## Summary of maximum gap near the Fermi level and distance to the site's neighbours for chlorine-doped crystals that contain sulfur

The table lists the maximum gap near the Fermi level and distance to the site's neighbours of 11 chlorine-doped crystals that contain sulfur, calculated with r2SCAN+D3(BJ) in VASP 6.6.1.

```
crystal     crystal structure                      defect  max. gap near the Fermi level (eV)  mean distance to neighbours (Å)
HfS2                CdI2 type  Cl-doped, cell of 27 atoms                                1.50                             2.67
HfSeS                  P2_1/m  Cl-doped, cell of 24 atoms                                1.14                             2.68
ZrHf2S6                 P-3m1  Cl-doped, cell of 36 atoms                                1.13                             2.67
GaS                  P6_3/mmc  Cl-doped, cell of 32 atoms                                1.10                             2.58
ZrHf2Se4S2                 Cm  Cl-doped, cell of 27 atoms                                1.01                             2.70
Sn2SeS3                  P3m1  Cl-doped, cell of 36 atoms                                0.72                             2.77
Mo2Se3S                  P3m1  Cl-doped, cell of 24 atoms                                0.61                             2.53
W4Se5S3                  P3m1  Cl-doped, cell of 36 atoms                                0.48                             2.50
WMoSe2S2                P-6m2  Cl-doped, cell of 24 atoms                                0.37                             2.53
Mo2TeSeS2                P3m1  Cl-doped, cell of 24 atoms                                0.33                             2.53
W4Te2Se3S3               P3m1  Cl-doped, cell of 36 atoms                                0.23                             2.48
```

The smallest maximum gap near the Fermi level in the table belonged to Cl-doped W4Te2Se3S3 (0.23 eV), the largest to Cl-doped HfS2 (1.50 eV). As a tendency, crystals with a larger maximum gap near the Fermi level also showed a larger distance to the site's neighbours. A counterexample was Cl-doped HfS2 compared with Cl-doped Sn2SeS3. Its maximum gap near the Fermi level of 1.50 eV exceeded the 0.72 eV of Cl-doped Sn2SeS3, but its distance to the site's neighbours of 2.67 Å was smaller than the 2.77 Å of Cl-doped Sn2SeS3. Taken as a group, the 4 crystals that contain hafnium averaged 1.19 eV in maximum gap near the Fermi level, the remaining ones 0.55 eV.